We ran PBE+D3(BJ) calculations in VASP 6.6.1 for 9 sheets that contain hafnium and report their mean nearest-neighbour distance and energy above the bulk in the following table.

| crystal | form | mean nearest-neighbour distance (Å) | energy above the bulk (J/m²) |
|---|---|---|---|
| Hf3TeSe5 | 2 layers | 2.689 | 0.442 |
| ZrHf2TeSe5 | 2 layers | 2.684 | 0.451 |
| ZrHfAs2Br2 | single layer | 2.678 | 0.455 |
| Zr2HfSe6 | single layer | 2.676 | 0.438 |
| Hf4Te3Se4S | single layer | 2.673 | 0.425 |
| HfPtTeSe3 | single layer | 2.589 | 0.494 |
| Hf2Sn2Se3S5 | single layer | 2.581 | 0.363 |
| HfSnSeS3 | 2 layers | 2.570 | 0.364 |
| Hf2SnS6 | single layer | 2.523 | 0.352 |

The energy above the bulk ranges from 0.352 J/m² for Hf2SnS6 to 0.494 J/m² for HfPtTeSe3. In most cases, the crystal with the larger mean nearest-neighbour distance also has the higher energy above the bulk. Compare Hf3TeSe5 and HfPtTeSe3: Hf3TeSe5 has a larger mean nearest-neighbour distance, 2.689 Å against 2.589 Å, and still its energy above the bulk of 0.442 J/m² is lower than the 0.494 J/m² of HfPtTeSe3.